## Results for films with (10-10) faces: surface energy and mean nearest-neighbour distance

The table lists surface energy and mean nearest-neighbour distance for 16 films with (10-10) faces. I calculated every value with MEAM, running LAMMPS 22 Jul 2025.

```
crystal,crystal structure,film,surface energy (J/m²),mean nearest-neighbour distance (Å)
FePd(10-10),NiAs type,4.6 Å,1.8,2.61
Co2Cu(10-10),P-3m1,4.3 Å,1.8,2.40
CaMg2(10-10),P6_3/mmc,10.8 Å,0.7,3.19
Zr(10-10),hcp,8.3 Å,2.9,3.03
NiCu(10-10),R-3m,3.6 Å,1.5,2.45
NiPt(10-10),R-3m,5.5 Å,1.9,2.50
Pd(10-10),hcp,11.8 Å,1.4,2.69
Ni(10-10),hcp,4.2 Å,1.7,2.42
Ti(10-10),hcp,10.1 Å,2.3,2.85
CuPt(10-10),R-3m,5.5 Å,1.7,2.53
Y(10-10),hcp,12.5 Å,1.6,3.58
Ir(10-10),hcp,11.9 Å,2.9,2.71
FeCo8Ni3(10-10),P-31m,7.4 Å,2.1,2.40
LiMg2(10-10),R32,6.3 Å,0.7,2.91
Cu5Pt(10-10),P-3m1,4.5 Å,1.4,2.46
AlN(10-10),wurtzite,10.8 Å,1.6,1.88
```

I can't see any clear relation between the surface energy and the mean nearest-neighbour distance in this table.